### Crystals that contain antimony and their calculated band gaps

This table gives the band gaps of 12 crystals that contain antimony, as obtained from r2SCAN+D3(BJ) calculations carried out in the unnamed plane-wave code. Before these calculations, the structures were relaxed with a different method, PBE+D3(BJ). The mean atomic mass in the table is not a result of the calculations. It follows directly from the chemical formula.

| crystal | structure | mean atomic mass (u) | band gap (eV) |
|---|---|---|---|
| Sb8Te9 | R-3m | 124.9 | 0.000 |
| ScSb3Te2Se | R3m | 106.3 | 0.000 |
| B5SbP6 | Amm2 | 30.1 | 0.000 |
| Sb4As3Br3 | C2/m | 95.2 | 0.000 |
| BiSb3Te3Se2S | Cm | 114.7 | 0.168 |
| InSb3Te2Se3S | Cm | 100.4 | 0.222 |
| Sb8Te6Se5S | P1 | 108.3 | 0.247 |
| BiSb3Te2Se3S | Cm | 109.8 | 0.339 |
| BiSbSe3 | Cm | 113.5 | 0.385 |
| BiSb3TeSe4S | Cm | 105.0 | 0.497 |
| BiSb3Se5S | Cm | 100.1 | 0.575 |
| BiSbS3 | Cm | 85.4 | 0.868 |

In this table, the mean atomic mass and the band gap show no clear relation to each other. Although the mean atomic mass of InSb3Te2Se3S (100.4 u) is close to that of BiSb3Se5S (100.1 u), the two differ clearly in band gap, with 0.222 eV and 0.575 eV.